## Density and mean nearest-neighbour distance calculated for crystals of space group C2/m

Listed below are the density and mean nearest-neighbour distance of 21 crystals of space group C2/m. The values were calculated with MACE at the MACE-MPA-0+D3(BJ) level. The mean atomic mass is not a calculated result but follows directly from the chemical formula.

```
crystal	density (g/cm³)	mean nearest-neighbour distance (Å)	mean atomic mass (u)
BaSnP2O8	4.3	1.69	37.2
HgSiO3	7.0	1.77	55.3
In2Ge2O7	5.5	1.83	44.3
AlInCu2O4	5.7	1.90	41.6
Zn2Al2GaInO8	5.5	1.96	35.5
ZrTi3S2O6	4.3	2.02	32.9
ScInO3	5.4	2.06	41.6
LaLuO3	8.5	2.25	72.4
GeP	4.2	2.36	51.8
Ge3As2P	5.0	2.40	66.5
Ga2Se5	5.0	2.44	76.3
SiGeSn	4.8	2.44	73.1
ZrHf2TiS8	4.9	2.49	62.7
Sb2S3	4.6	2.51	67.9
ZrHf2Se2S4	6.0	2.56	81.6
Hf3SnSe2S6	6.2	2.57	83.7
Hg3Bi2S2Cl8	5.7	2.60	91.2
InSe	6.1	2.68	96.9
YI3	4.6	3.03	117.4
K2LaScTe4	4.7	3.12	96.6
K2LaYTe4	4.7	3.20	102.1
```

As a general tendency, crystals whose mean nearest-neighbour distance is larger also have a higher mean atomic mass. This tendency is not followed by ZrTi3S2O6 and HgSiO3. Although the mean nearest-neighbour distance of ZrTi3S2O6 is larger (2.02 Å against 1.77 Å), its mean atomic mass of 32.9 u is lower than the 55.3 u of HgSiO3. The upper end of the mean nearest-neighbour distance range is occupied by K2LaYTe4 (3.20 Å) and the lower end by BaSnP2O8 (1.69 Å).